# Calculated values: band gaps of crystals of space group Cm that contain sulfur

The table lists the band gaps of 7 crystals of space group Cm that contain sulfur, calculated with GFN1-xTB in tblite 0.8.0. The calculations start from structures that had already been relaxed with PBE+D3(BJ). Mean atomic masses in the table follow from the formulas and are not outputs of the calculations.

| crystal | band gap (eV) | mean atomic mass (u) |
|---|---|---|
| W4SeS7 | 1.942 | 87 |
| W3MoSe2S6 | 1.769 | 83 |
| W4Se7S | 1.570 | 110 |
| Mo4TeSe4S3 | 1.133 | 77 |
| Nb2WMoS8 | 0.000 | 60 |
| ReW2MoS8 | 0.000 | 76 |
| ReMo3Se3S5 | 0.000 | 73 |

Where the band gap is larger, the mean atomic mass is usually higher too. W4SeS7 has a larger band gap than W4Se7S (1.942 eV against 1.570 eV), yet its mean atomic mass is lower, at 87 u against 110 u.